Crystals of space group P3m1: lattice parameter a and minimum direct gap

Calculations with AM05+U in VASP 6.6.1 provide the lattice parameter a and minimum direct gap of the 10 crystals of space group P3m1 shown in the table below.

```
crystal     a (Å)  minimum direct gap (eV)
Zn3CdSe2S2  3.954                     1.59
Zn3HgSe2S2  3.964                     0.94
Zn2Pb2SeS3  3.942                     1.20
Zn2CdSe3    4.062                     1.03
Zn2CdTe3    4.382                     1.06
MgZn3Se2S2  3.925                     1.96
Zn2CdS3     3.858                     1.77
Zn2Hg2SeS3  3.994                     0.40
Zn2Cd2SeS3  3.982                     1.44
Mg2Zn2SeS3  3.925                     2.26
```

At the extremes of the table are Mg2Zn2SeS3, whose minimum direct gap of 2.26 eV is the largest minimum direct gap listed, and Zn2Hg2SeS3, whose minimum direct gap of 0.40 eV is the smallest minimum direct gap. The lattice parameter a and the minimum direct gap move in opposite directions in most cases, though not in every pair of crystals.

Zn2CdTe3 departs from this tendency. Its lattice parameter a is larger than that of Zn3HgSe2S2 (4.382 Å against 3.964 Å), yet its minimum direct gap is larger (1.06 eV against 0.94 eV). Although the lattice parameter a of Zn2Hg2SeS3 (3.994 Å) is close to that of Zn2Cd2SeS3 (3.982 Å), their minimum direct gap differs markedly: 0.40 eV against 1.44 eV. In the series Zn2CdS3 1.77 eV, Zn2CdSe3 1.03 eV, Zn2CdTe3 1.06 eV, a single element is replaced by the next one down its group, but the minimum direct gap neither rises nor falls consistently.